### Maximum zone-centre phonon frequency without LO shift, formation energy and mean nearest-neighbour distance for crystals of two elements

The table below gives the maximum zone-centre phonon frequency without LO shift, formation energy and mean nearest-neighbour distance of 14 crystals of two elements, which I calculated with PBE in VASP. Unlike the other columns, the mean atomic mass is fixed by the formula.

\begin{tabular}{lrrrrr}
\hline
crystal & structure & max. phonon at Γ, no LO shift (cm⁻¹) & formation energy (eV/atom) & mean atomic mass (u) & mean nearest-neighbour distance (Å) \\
\hline
Hg2Bi & P6/mmm & 58 & 0.139 & 203.4 & 3.1867 \\
Ta7Nb & Im-3m & 182 & 0.009 & 169.9 & 2.8744 \\
NbW & Cmmm & 226 & -0.051 & 138.4 & 2.7969 \\
NbIr3 & Cu3Au type & 164 & -0.626 & 167.4 & 2.7727 \\
TaRu & CsCl type & 136 & -0.266 & 141.0 & 2.7486 \\
NbMo3 & Cmmm & 252 & -0.057 & 95.2 & 2.7290 \\
CuSi3 & P-6m2 & 233 & 0.367 & 37.0 & 2.6308 \\
MnCu3 & Cu3Au type & 236 & 0.119 & 61.4 & 2.6203 \\
Mn3Pt & Cu3Au type & 229 & -0.053 & 90.0 & 2.5753 \\
CoCu2 & P-3m1 & 236 & 0.100 & 62.0 & 2.5201 \\
AgF & rock salt & 163 & -0.949 & 63.4 & 2.5072 \\
Mn3Ir & P6\_3/mmc & 292 & -0.170 & 89.3 & 2.4597 \\
TaB2 & P6/mmm & 792 & -0.642 & 67.5 & 2.0079 \\
SiO2 & Cc & 1210 & -2.810 & 20.0 & 1.6213 \\
\hline
\end{tabular}

The mean nearest-neighbour distance ranges from 1.6213 Å for SiO2 to 3.1867 Å for Hg2Bi. Crystals with a higher mean atomic mass mostly have a larger mean nearest-neighbour distance as well. Mn3Ir goes against this. Its mean atomic mass is higher than that of CuSi3 (89.3 u against 37.0 u), yet its mean nearest-neighbour distance is smaller (2.4597 Å against 2.6308 Å).